Using GPAW 26.7.0 with PBE, I obtained ionisation energy, electron affinity and band gap for 9 films that contain oxygen. These are listed in the table.

\begin{tabular}{lrrrrr}
\hline
crystal & crystal structure & film & ionisation energy (eV) & electron affinity (eV) & band gap (eV) \\
\hline
GeSnO4(010) & P2\_1/c & 7.5 Å & 7.503 & 6.4 & 1.07 \\
CdMoSnO6(11-20) & P312 & 8.0 Å & 7.236 & 5.6 & 1.59 \\
AlInO3(010) & Cc & 6.1 Å & 6.402 & 4.4 & 2.03 \\
SnSiO4(001) & P2\_1 & 9.4 Å & 7.930 & 5.4 & 2.50 \\
K2Si2Pb2O7(10-10) & P-3 & 9.9 Å & 4.553 & 1.4 & 3.15 \\
MgHf2O5(010) & Cmcm & 10.3 Å & 7.169 & 3.6 & 3.58 \\
HfTiO4(100) & P-42\_1m & 4.8 Å & 7.777 & 4.2 & 3.59 \\
HfO2(001) & P2\_1/c & 10.6 Å & 7.160 & 2.9 & 4.28 \\
SiO2(100) & P4\_32\_12 & 7.6 Å & 7.987 & 2.5 & 5.50 \\
\hline
\end{tabular}

Of all the crystals, GeSnO4(010) has the largest electron affinity, at 6.4 eV, and K2Si2Pb2O7(10-10) has the smallest, at 1.4 eV. Sorting by band gap shows a tendency: the crystals with a larger band gap mostly have a smaller electron affinity.

This does not hold for HfTiO4(100) and K2Si2Pb2O7(10-10). Although HfTiO4(100) has the larger band gap (3.59 eV against 3.15 eV), its electron affinity of 4.2 eV is larger than that of K2Si2Pb2O7(10-10), 1.4 eV. Averaged over the 3 crystals that contain tin, the electron affinity is 5.8 eV, against 3.2 eV for the remaining ones.